**Films with (010) faces that contain selenium and their calculated mean nearest-neighbour distance and ionisation energy**

The table below lists 13 films with (010) faces that contain selenium with their mean nearest-neighbour distance and ionisation energy. All of these values come from PBEsol calculations run in VASP.

```
crystal           crystal structure                     film  mean nearest-neighbour distance (Å)  ionisation energy (eV)
Pb5Te3Se2(010)                 C2/m                    9.5 Å                                3.037                   4.531
Pb3TeSe2(010)                P2_1/m                    8.8 Å                                2.887                   4.761
Sn2Sb2Te4Se(010)                 Cm                    6.1 Å                                2.797                   4.257
BiSb3Te4Se2(010)                 Cm                    8.4 Å                                2.738                   4.882
Sc2Sb2Te5Se(010)                 Cm                    4.0 Å                                2.713                   5.032
Na2CdSnSe4(010)                C2/m                    9.9 Å                                2.680                   4.855
BaAg2SnSe4(010)                I222                    3.7 Å                                2.582                   5.691
Cd3Se2S(010)                   Imm2                   12.7 Å                                2.544                   5.779
BeCd4Te3Se2(010)                 Cm                    6.5 Å                                2.518                   5.489
Hg2SeS(010)                      Cm                    4.3 Å                                2.478                   5.534
MgZn3SeS3(010)                   Cm                    3.9 Å                                2.277                   6.319
BaSeO3(010)                  P2_1/m                    8.5 Å                                1.898                   6.007
K4SeC4S3N4(010)                   –  13 Å, Se at the surface                                1.722                   5.902
```

Of all the crystals here, Pb5Te3Se2(010) has the largest mean nearest-neighbour distance, at 3.037 Å, and K4SeC4S3N4(010) has the smallest, at 1.722 Å. Roughly speaking, the crystals with the larger mean nearest-neighbour distance are the ones with the lower ionisation energy, though there are exceptions. BaAg2SnSe4(010) and BeCd4Te3Se2(010) go against the trend. BaAg2SnSe4(010) has the larger mean nearest-neighbour distance of the two (2.582 Å versus 2.518 Å), but its ionisation energy of 5.691 eV is higher than the 5.489 eV we get for BeCd4Te3Se2(010).